Here are 16 films with (010) faces that contain copper. We calculated their mean nearest-neighbour distance and surface energy with MACE-MPA-0, using MACE.

```
crystal        crystal structure    film  mean nearest-neighbour distance (Å)  surface energy (J/m²)
Co9Cu(010)                  Amm2   6.3 Å                                 2.42                  2.675
CoNiCu(010)                 Imm2   8.8 Å                                 2.45                  2.066
NiCu2Pt(010)                C2/m   5.3 Å                                 2.49                  1.787
NiCu3(010)                  C2/m   6.3 Å                                 2.45                  1.720
Cu2Pt(010)                P2_1/m   6.7 Å                                 2.54                  1.669
NiCu5(010)                  C2/m   7.2 Å                                 2.50                  1.551
Cu5Pt(010)                  Cmmm  21.5 Å                                 2.59                  1.463
AlCu(010)                 P2_1/m   5.4 Å                                 2.44                  1.250
LiZrNbCu(010)               Pmm2   6.5 Å                                 2.66                  1.230
CoNiCuSn(010)             P2_1/m   4.3 Å                                 2.49                  1.065
Cu2PdSn(010)              P2_1/m   8.8 Å                                 2.64                  0.827
Li2CuO2(010)                Immm   7.4 Å                                 1.94                  0.669
Cu2AgSn(010)              P2_1/m   4.5 Å                                 2.64                  0.652
ZnCuS2(010)               Pmc2_1  13.0 Å                                 2.28                  0.385
Cu2GeSe3(010)                 Cc  17.6 Å                                 2.40                  0.376
Cu2GeTe3(010)               Imm2   6.3 Å                                 2.54                  0.233
```

The mean nearest-neighbour distance runs from 1.94 Å for Li2CuO2(010) up to 2.66 Å for LiZrNbCu(010). In this set of crystals, the surface energy and the mean nearest-neighbour distance don't show a clear connection.